The table below lists the formation energy and density of 10 crystals of space group Imm2 that contain boron. All values were calculated with PBEsol in VASP.

| crystal | formation energy (eV/atom) | density (g/cm³) |
|---|---|---|
| In2WB2 | 0.50 | 9.381 |
| Ga2WB2 | 0.22 | 9.290 |
| In2BSb3 | 0.21 | 5.965 |
| Al2WB2 | 0.12 | 6.940 |
| CrAl2B2 | 0.08 | 3.721 |
| Al2MoB2 | 0.02 | 4.607 |
| B3SbP2 | -0.10 | 4.470 |
| In2BAsN2 | -0.12 | 6.445 |
| Al2BAs3 | -0.17 | 4.099 |
| Al5B2P7 | -0.38 | 2.515 |

The density and the formation energy tend to go together here. Where the density is higher, the formation energy is mostly higher as well. Compare In2BAsN2 with CrAl2B2: the density of In2BAsN2 is higher (6.445 g/cm³ against 3.721 g/cm³), while its formation energy is lower (-0.12 eV/atom against 0.08 eV/atom). This runs against the tendency.